### Elastic constant C12, density and elastic constant C11 of crystals that contain magnesium: calculated values

In the table that follows, 15 crystals that contain magnesium are listed together with their elastic constant C12, density and elastic constant C11. These values were not measured but calculated, with PET-MAD-S 1.6 in UPET 0.3.1. Such calculations left open whether all these crystals could be made. Some of them had never existed except on paper.

```
crystal            structure  C12 (GPa)  density (g/cm³)  C11 (GPa)
MgGeN2                   R3m         85              4.3      273.8
Mg4TiN4                P-43m         71              3.0      246.5
KMgF3       cubic perovskite         43              3.2      157.7
MgO              zinc blende        108              2.8      151.5
Mg3ZnSe4                R-3m         46              4.7      122.3
Mg2Zn3SeS4             I-4m2         29              3.5      110.5
MgZnSe2                P-6m2         62              4.4       89.2
MgSnPbSe3               P3m1         34              6.3       82.4
MgHgSe2                P-6m2         60              5.9       81.5
Li2MgPb             P6_3/mmc         26              4.5       78.5
La2MgTlAg4            P4/mmm         50              8.2       66.3
MgAg2GeSe4               I-4         43              5.1       59.2
Mg2CdBi2               P-3m1         44              6.7       58.9
MgCdTeSe                P3m1         32              4.6       58.2
MgGaIn                 I-4m2         35              4.8       42.9
```

The elastic constant C11 and the density largely ran against each other: a higher elastic constant C11 usually came with a lower density. An exception was found in MgSnPbSe3 and MgCdTeSe. Although the elastic constant C11 was higher for MgSnPbSe3 (82.4 GPa) than for MgCdTeSe (58.2 GPa), the density of MgSnPbSe3 was higher: 6.3 g/cm³ against 4.6 g/cm³. The highest density in the table was that of La2MgTlAg4, 8.2 g/cm³, and the lowest was that of MgO, 2.8 g/cm³.